Crystals that contain carbon: formation energy, density, volume per atom and band gap

For 8 crystals that contain carbon, the formation energy, density, volume per atom and band gap were calculated with HSE06+D3(BJ) in the unnamed code and are given in the table.

```
crystal,structure,formation energy (eV/atom),density (g/cm³),volume per atom (Å³),band gap (eV)
C4S3F4,P-1,-0.5004,2.017,16.5,3.577
AgCSN,P2_1/m,0.2730,3.778,18.2,3.091
SnAs2H22C16Br6F2,P-1,-0.2787,2.510,13.5,3.060
C4S3Cl4,P-1,-0.0029,2.072,20.8,3.037
C4S3Br4,P-1,0.0698,3.104,22.6,2.502
PH2C8SF3,P-1,-0.2952,1.936,12.5,2.139
PTeH2C8F3,P-1,-0.2026,2.610,13.3,1.598
Te3C4N5,P-1,0.6378,4.426,15.7,0.000
```

Density ranges from 1.936 g/cm³ for PH2C8SF3 to 4.426 g/cm³ for Te3C4N5. As a rule, a higher density goes with a higher formation energy, though not in every case. The tendency fails for C4S3F4 and PH2C8SF3. Although C4S3F4 has the higher density (2.017 g/cm³ against 1.936 g/cm³), its formation energy is lower (−0.5004 eV/atom against −0.2952 eV/atom). Mean density: 2.268 g/cm³ for the 4 crystals that contain fluorine, 3.345 g/cm³ for the rest.